Mean nearest-neighbour distance and formation energy of crystals of space group R-3m that contain fluorine

For 19 crystals of space group R-3m that contain fluorine, we calculated the mean nearest-neighbour distance and formation energy with PET-MAD-S 1.6+D3(BJ), using UPET. The results are collected in the following table. The mean atomic mass is taken from the formula of each crystal rather than from the calculations.

```
crystal    mean atomic mass (u)  mean nearest-neighbour distance (Å)  formation energy (eV/atom)
SrPbI2F2                  97.77                               2.8503                      -2.469
SrCdI2F2                  81.97                               2.7182                      -2.506
BaHgCl2F2                 74.47                               2.3954                      -2.195
AgBiF4                    65.47                               2.3455                      -2.105
SrPbF4                    61.80                               2.5134                      -3.460
BaCdCl2F2                 59.77                               2.4729                      -2.449
NaBiF4                    51.33                               2.3352                      -2.743
RbLaF4                    50.06                               2.4388                      -4.033
CsYF4                     49.63                               2.3443                      -4.011
BaCaF4                    42.23                               2.4069                      -4.222
RbYF4                     41.73                               2.3135                      -4.036
AgHF2                     36.72                               1.4612                      -1.385
KYF4                      34.00                               2.2917                      -4.060
SrCaF4                    33.95                               2.3809                      -4.295
KLiSb2F12                 32.35                               1.9456                      -2.739
NaYF4                     31.31                               2.2513                      -4.000
LiAlF4                    18.32                               1.9288                      -3.376
NaHF2                     15.50                               1.4178                      -2.420
LiHF2                     11.49                               1.3475                      -2.488
```

Crystals with a larger mean nearest-neighbour distance mostly have a higher mean atomic mass as well. RbLaF4 and AgBiF4 go against this tendency. With a mean nearest-neighbour distance of 2.4388 Å, RbLaF4 is above AgBiF4 (2.3455 Å), while the mean atomic mass of RbLaF4, 50.06 u, is lower than that of AgBiF4, 65.47 u. The largest mean nearest-neighbour distance in the table belongs to SrPbI2F2, with 2.8503 Å, and the smallest to LiHF2, with 1.3475 Å.